For this part of the work we calculated the effective hole mass, band gap and formation energy of 6 crystals of four elements, using PBE as implemented in Quantum ESPRESSO, and the results are collected in the table below. The mean atomic mass depends only on the formula, so it is not an outcome of the calculations.

| crystal | hole mass (mₑ) | band gap (eV) | formation energy (eV/atom) | mean atomic mass (u) |
|---|---|---|---|---|
| Li2ZrWO6 (R3) | 2.24 | 3.179 | -2.56 | 38.49 |
| Na2BiSbO4 (P1) | 1.19 | 1.293 | -1.41 | 55.09 |
| Y2Al3BN6 (P3m1) | 0.95 | 1.197 | -0.94 | 29.47 |
| Al3Ga2As3P2 (R3m) | 0.21 | 1.023 | -0.47 | 50.71 |
| AlGa4InN6 (P3m1) | 0.56 | 0.800 | -0.47 | 42.06 |
| YSc3AlN5 (Imm2) | 0.38 | 0.314 | -1.62 | 32.08 |

The largest band gap in the table belongs to Li2ZrWO6 (3.179 eV), and the smallest to YSc3AlN5 (0.314 eV). The table suggests that a larger band gap goes, more often than not, with a larger effective hole mass. Against this trend, Al3Ga2As3P2 combines a larger band gap than AlGa4InN6 (1.023 eV versus 0.800 eV) with an effective hole mass that is smaller (0.21 mₑ versus 0.56 mₑ). Taking the mean band gap separately, we obtain 0.770 eV for the 3 crystals that contain nitrogen and 1.832 eV for all others. As is usual for PBE, the calculated band gaps are expected to be smaller than those found by measurement.